The table below lists the effective electron mass and band gap of 6 crystals that contain gallium, calculated with PW91 in SIESTA. All structures had first been relaxed with a separate method, LDA. The formula alone determines the mean atomic mass, so that column is not a result of the calculations.

```
crystal,mean atomic mass (u),electron mass (mₑ),band gap (eV)
AlGaO3 (R3c),28.94,0.35,4.2
ScGa2PO7 (Cm),29.76,0.47,4.1
GaAlN2 (P-4m2),31.18,0.25,3.1
GaAlP2 (P-4m2),39.66,0.33,1.5
Al2Ga2P3N (I-42m),37.54,0.22,0.9
Al2Ga2PN3 (I-42m),33.30,0.18,0.7
```

Compare the effective electron mass and band gap columns: a larger effective electron mass tends to go with a larger band gap. AlGaO3 and ScGa2PO7 break the rule: ScGa2PO7 has a larger effective electron mass (0.47 mₑ against 0.35 mₑ) and still a smaller band gap (4.1 eV against 4.2 eV).